Calculations with SevenNet-l3i5+D3(BJ) in SevenNet 0.13.0 gave the distance to the site's neighbours and change in volume per atom of 9 aluminium-doped crystals that contain oxygen shown in the table.

```
crystal     crystal structure                      defect  mean distance to neighbours (Å)  change in volume (%)
CdO                  P4_2/mnm  Al-doped, cell of 32 atoms                            1.813                -3.176
Zn3CdO4                    Pm  Al-doped, cell of 32 atoms                            1.801                -2.865
ZnBeO2                  I-42d  Al-doped, cell of 32 atoms                            1.831                -1.255
MgZn3O4                 I-42m  Al-doped, cell of 32 atoms                            1.803                -0.796
MgZnO2                   P3m1  Al-doped, cell of 48 atoms                            1.804                -0.533
ZrTiPb2O6                I4mm  Al-doped, cell of 40 atoms                            1.817                -0.341
GeO2                     Pbcn  Al-doped, cell of 24 atoms                            1.913                -0.169
La2MgGeO6                 R-3  Al-doped, cell of 40 atoms                            1.918                -0.015
ZnCdSiGeO6                 R3  Al-doped, cell of 40 atoms                            1.916                 1.175
```

Of all entries, Al-doped ZnCdSiGeO6 has the largest change in volume per atom, at 1.175 %, and Al-doped CdO the smallest, at -3.176 %. Crystals with a larger distance to the site's neighbours tend to have a larger change in volume per atom.

Al-doped CdO departs from the tendency relative to Al-doped MgZn3O4: distance to the site's neighbours 1.813 Å against 1.803 Å, change in volume per atom -3.176 % against -0.796 %. Its change in volume per atom is thus smaller although its distance to the site's neighbours is larger. The tendency also fails for Al-doped ZnBeO2 relative to Al-doped MgZnO2. With distance to the site's neighbours values of 1.831 Å and 1.804 Å, Al-doped ZnBeO2 has the larger distance to the site's neighbours, whereas its change in volume per atom of -1.255 % is smaller than the value of -0.533 % for Al-doped MgZnO2. The 3 crystals that contain germanium have a mean change in volume per atom of 0.330 %. For the others, the mean is -1.494 %. Al-doped CdO and Al-doped ZrTiPb2O6 have nearly the same distance to the site's neighbours (1.813 Å and 1.817 Å) but clearly different change in volume per atom (-3.176 % and -0.341 %).